This table holds calculated lattice parameter a, minimum direct gap and effective hole mass for 7 crystals of space group Imma. The calculations used LDA and were run in CP2K. The mean atomic mass is fixed by the formula of each crystal, so it is not an output of the calculations.

| crystal | a (Å) | minimum direct gap (eV) | mean atomic mass (u) | hole mass (mₑ) |
|---|---|---|---|---|
| Si2Ge | 3.86 | 0.915 | 42.9 | 0.2 |
| YAlO3 | 5.13 | 4.334 | 32.8 | 1.0 |
| CdTiO3 | 5.44 | 1.971 | 41.7 | 1.7 |
| MgGaInO4 | 6.03 | 2.135 | 39.0 | 1.3 |
| TiZnO3 | 5.41 | 1.894 | 32.2 | 1.2 |
| MgTiO3 | 5.33 | 1.942 | 24.0 | 0.9 |
| TiHgO3 | 5.49 | 1.388 | 59.3 | 2.1 |

Where the lattice parameter a is larger, the effective hole mass is mostly larger too. MgGaInO4 does not follow this: its lattice parameter a is larger than that of CdTiO3 (6.03 Å against 5.44 Å), yet its effective hole mass is smaller (1.3 mₑ against 1.7 mₑ). Crystals that contain titanium (4 of them) average 1.5 mₑ in effective hole mass, while the others average 0.8 mₑ. TiZnO3 and TiHgO3 have nearly the same lattice parameter a (5.41 Å and 5.49 Å) but clearly different values of the effective hole mass (1.2 mₑ and 2.1 mₑ). In this set, TiHgO3 has the largest effective hole mass and Si2Ge the smallest effective hole mass, with values of 2.1 mₑ and 0.2 mₑ.